Computed maximum zone-centre phonon frequency without LO shift, bulk modulus and minimum optical phonon frequency of selected crystals of space group Pmn2_1

Listed below are the maximum zone-centre phonon frequency without LO shift, bulk modulus and minimum optical phonon frequency of 13 crystals of space group Pmn2_1. All values were calculated at the MACE-MPA-0+D3(BJ) level, with MACE used throughout.

```
crystal	max. phonon at Γ, no LO shift (cm⁻¹)	bulk modulus (GPa)	min. optical phonon at Γ (cm⁻¹)
In2TeSe	205.9	24.0	16
GaInSe2	261.8	31.7	20
In2SeS	287.8	41.4	37
Sb2SeSI2	289.1	22.6	24
GaAlSb2	301.8	58.2	52
WMoTeS3	422.7	52.9	18
LiGaS2	462.2	52.1	76
ScInO3	627.7	158.5	42
ScTiO3	640.5	189.4	96
ZrGeO4	750.9	200.5	97
HfGeO4	776.6	205.0	90
InBN2	825.5	204.4	89
VAsO5	1042.0	54.5	61
```

A higher bulk modulus is, in most cases, accompanied by a higher maximum zone-centre phonon frequency without LO shift. ScTiO3 goes against this: its bulk modulus is higher than that of VAsO5 (189.4 GPa against 54.5 GPa), yet its maximum zone-centre phonon frequency without LO shift is lower (640.5 cm⁻¹ against 1042.0 cm⁻¹).